We calculated the elastic constant C11 and volume per atom of 12 crystals of four elements with PBE, using the unnamed code. The results are summarized in the table.

```
crystal              C11 (GPa)  volume per atom (Å³)
Cs4PtRuF12 (P-3m1)       23.12                  20.3
Cs2ZrBr2F4 (P4/mmm)      56.51                  28.0
Mg3Cd3Se5S (P3m1)        68.15                  27.7
Mg2Zn4Se5S (P3m1)        84.23                  24.1
Hf2Si2PI (P4mm)         198.64                  20.0
BaHfFe2O6 (P4/mmm)      206.95                  11.1
ScAl2In3N6 (P31m)       235.38                  13.9
HfCd2SnO6 (R3)          287.20                  13.0
GaBPN (P3m1)            335.08                  12.0
K2RuMoO6 (P4/mmm)       347.49                  12.2
Sc3AlInN5 (R3m)         385.70                  11.2
HfNbCrN3 (P3m1)         472.35                  10.6
```

The largest volume per atom in the table belongs to Cs2ZrBr2F4, at 28.0 Å³, and the smallest to HfNbCrN3, at 10.6 Å³. In most cases, a crystal whose elastic constant C11 is higher has a smaller volume per atom. Compare K2RuMoO6 with BaHfFe2O6: the elastic constant C11 is 347.49 GPa for K2RuMoO6 and 206.95 GPa for BaHfFe2O6, so K2RuMoO6 has the higher elastic constant C11. Its volume per atom, however, is larger, 12.2 Å³ against 11.1 Å³. Taking only the 4 crystals that contain nitrogen, the volume per atom averages 11.9 Å³. The remaining crystals average 19.6 Å³.

Whether every crystal here can be made is beyond what these calculations show. Some of them exist only on paper.